Calculated Debye temperature, longitudinal speed of sound and mean nearest-neighbour distance of crystals of two elements

For 17 crystals of two elements, the Debye temperature, longitudinal speed of sound and mean nearest-neighbour distance have been calculated with MEAM, using LAMMPS. The results are collected in the table below. The column for mean atomic mass requires no calculation, since it is determined by the formula.

| crystal | structure | elastic Debye temperature (K) | mean atomic mass (u) | longitudinal speed of sound (km/s) | mean nearest-neighbour distance (Å) |
|---|---|---|---|---|---|
| SiC | wurtzite | 1018.5 | 20 | 11.47 | 1.89 |
| CoNi3 | Cmmm | 489.1 | 59 | 6.10 | 2.49 |
| CoNi4 | C2/m | 483.6 | 59 | 6.02 | 2.49 |
| Co5Pd | P4/mmm | 479.2 | 67 | 6.09 | 2.51 |
| Mn3Fe13 | P4/mmm | 472.8 | 56 | 5.93 | 2.49 |
| Co5Pd3 | C2/m | 461.8 | 77 | 6.40 | 2.58 |
| Mn3Fe5 | Im-3m | 461.6 | 56 | 5.84 | 2.49 |
| TiNi3 | Cu3Au type | 450.5 | 56 | 5.78 | 2.57 |
| MnCo3 | Pmmm | 433.6 | 58 | 5.75 | 2.50 |
| FeNi2 | I4/mmm | 427.3 | 58 | 5.66 | 2.47 |
| Fe3Ni | Fm-3m | 421.9 | 57 | 5.69 | 2.47 |
| CrCo3 | R-3m | 416.0 | 57 | 5.88 | 2.50 |
| CoCu | WC type | 398.6 | 61 | 5.67 | 2.51 |
| Mg5Al3 | Amm2 | 384.6 | 25 | 6.03 | 2.99 |
| CoCu4 | C2/m | 367.1 | 63 | 5.10 | 2.54 |
| NiPd | P-3m1 | 353.9 | 83 | 5.11 | 2.58 |
| Cu4Pt | R-3m | 301.7 | 90 | 4.49 | 2.56 |

The Debye temperature ranges from 301.7 K for Cu4Pt to 1018.5 K for SiC. Crystals with a higher longitudinal speed of sound tend to have a higher Debye temperature as well, although the relation is not strict. One departure from the trend concerns Mg5Al3 and TiNi3. With a longitudinal speed of sound of 6.03 km/s, Mg5Al3 lies above TiNi3 at 5.78 km/s, but its Debye temperature, 384.6 K, is lower than that of TiNi3, 450.5 K.